Calculated longitudinal speed of sound and elastic constant C11 of crystals that contain sulfur

Calculations with r2SCAN in VASP supplied the longitudinal speed of sound and elastic constant C11 of the 9 crystals that contain sulfur shown in the table.

| crystal | structure | longitudinal speed of sound (km/s) | C11 (GPa) |
|---|---|---|---|
| Cs4TeS | R-3m | 2.245 | 17 |
| MgHg2Te2S | P3m1 | 3.112 | 64 |
| Pb2SeS | R-3m | 3.553 | 97 |
| AgSbS2 | R3m | 3.828 | 82 |
| Cd2TeS | P4/mmm | 4.016 | 102 |
| InAgS2 | I-42d | 4.045 | 71 |
| K3SF | Pm-3m | 4.753 | 67 |
| PdS | P4_2/m | 5.115 | 180 |
| GeS | rock salt | 5.583 | 188 |

Of all entries, the highest elastic constant C11 belongs to GeS (188 GPa) and the lowest elastic constant C11 to Cs4TeS (17 GPa). Crystals with a higher elastic constant C11 generally have a higher longitudinal speed of sound as well. Pb2SeS has a higher elastic constant C11 than K3SF (97 GPa against 67 GPa), yet its longitudinal speed of sound is lower, at 3.553 km/s against 4.753 km/s. Averaged over the 3 crystals that contain tellurium, the elastic constant C11 is 61 GPa, compared with 114 GPa for the remaining entries.